This table gives density of states near the Fermi level and Fermi velocity for 15 crystals of two elements. None of these values are measured. They come from LDA calculations carried out in Elk 10.4.9. Before these calculations, the structures were relaxed with a different method, r2SCAN+D3(BJ). The mean atomic mass is included for reference. It is fixed by the formula, not computed.

| crystal | structure | DOS within 0.2 eV of the Fermi level (states/eV per atom) | mean Fermi velocity (×10⁵ m/s) | mean atomic mass (u) |
|---|---|---|---|---|
| HfTe2 | CdI2 type | 0.3 | 4.283 | 144.56 |
| HgBr | rock salt | 0.6 | 6.382 | 140.25 |
| SnTe2 | R-3m | 0.7 | 4.888 | 124.64 |
| NbTe2 | R3m | 1.0 | 2.464 | 116.04 |
| WAs2 | I4/mmm | 0.7 | 5.084 | 111.23 |
| WGe2 | I4/mmm | 0.3 | 4.589 | 109.70 |
| YI | P-3m1 | 1.4 | 2.028 | 107.90 |
| CuTe | Pmmn | 0.3 | 7.283 | 95.57 |
| YBr | P-3m1 | 1.4 | 2.024 | 84.41 |
| WP2 | I4/mmm | 0.5 | 6.973 | 81.93 |
| TaS2 | R3m | 0.8 | 2.610 | 81.69 |
| TaS2 | R-3m | 0.5 | 5.011 | 81.69 |
| TaS2 | CdI2 type | 0.5 | 5.106 | 81.69 |
| GaSe | rock salt | 0.4 | 10.236 | 74.35 |
| YCl | zinc blende | 1.4 | 2.347 | 62.18 |

Crystals with a higher density of states near the Fermi level mostly have a lower Fermi velocity, though this is a tendency and not a strict rule. Compare HgBr with HfTe2. Although HgBr has the higher density of states near the Fermi level (0.6 states/eV per atom versus 0.3 states/eV per atom), its Fermi velocity of 6.382 ×10⁵ m/s is higher than the 4.283 ×10⁵ m/s of HfTe2.

The Fermi velocity is highest for GaSe (10.236 ×10⁵ m/s) and lowest for YBr (2.024 ×10⁵ m/s). If we separate out the 3 crystals that contain yttrium, their mean Fermi velocity comes to 2.133 ×10⁵ m/s, against 5.409 ×10⁵ m/s for the rest.